## Calculated densities of states near the Fermi level of crystals of space group P-3m1

The following table reports calculated densities of states near the Fermi level for 8 crystals of space group P-3m1, obtained with PBEsol in Quantum ESPRESSO 7.5. The geometries underlying these results were relaxed with PBE in a preceding step. The mean atomic mass listed in the table is not a calculated quantity but follows directly from the chemical formula.

\begin{tabular}{lrr}
\hline
crystal & DOS within 0.2 eV of the Fermi level (states/eV per atom) & mean atomic mass (u) \\
\hline
ZrHfIn2Si2 & 0.751 & 92.6 \\
Cr2TeSe & 0.562 & 77.6 \\
HfMoN2 & 0.284 & 75.6 \\
TaNbN2 & 0.210 & 75.5 \\
SiSn & 0.311 & 73.4 \\
HfTi2N3 & 0.362 & 52.7 \\
CdCu2SiO4 & 0.458 & 41.4 \\
ZrTi2N3 & 0.370 & 38.2 \\
\hline
\end{tabular}

No systematic correlation between the density of states near the Fermi level and the mean atomic mass is apparent in these data. A mean density of states near the Fermi level of 0.306 states/eV per atom is found for the 4 crystals that contain nitrogen, and one of 0.520 states/eV per atom for all others. Values of the density of states near the Fermi level span the interval between 0.210 states/eV per atom, found for TaNbN2, and 0.751 states/eV per atom, found for ZrHfIn2Si2.